Calculated values of the density of states near the Fermi level, density and volume per atom are reported for 7 crystals that contain antimony. VASP was used throughout, with PBEsol as the method.

| crystal | structure | DOS within 0.2 eV of the Fermi level (states/eV per atom) | density (g/cm³) | volume per atom (Å³) |
|---|---|---|---|---|
| Co3Cu3Sb2 | Amm2 | 0.9 | 9.73 | 13.031 |
| ThSbTe | P4/nmm | 0.5 | 9.21 | 28.929 |
| In2B2SbP3 | Amm2 | 0.3 | 5.07 | 19.068 |
| MoSbN | P4/nmm | 0.3 | 7.72 | 16.616 |
| Cd4Sb2O | I4/mmm | 0.3 | 7.53 | 22.337 |
| Al4Bi3Sb | I4mm | 0.2 | 6.47 | 27.488 |
| AlBSb2 | P3m1 | 0.1 | 5.00 | 23.336 |

A higher density is generally accompanied by a higher density of states near the Fermi level, although the trend is not strict. This tendency does not hold for Al4Bi3Sb and In2B2SbP3. Although Al4Bi3Sb has the higher density of the two (6.47 g/cm³ against 5.07 g/cm³), its density of states near the Fermi level, 0.2 states/eV per atom, is lower than that of In2B2SbP3, 0.3 states/eV per atom. The highest density of states near the Fermi level in the table is found for Co3Cu3Sb2 (0.9 states/eV per atom), and the lowest for AlBSb2 (0.1 states/eV per atom).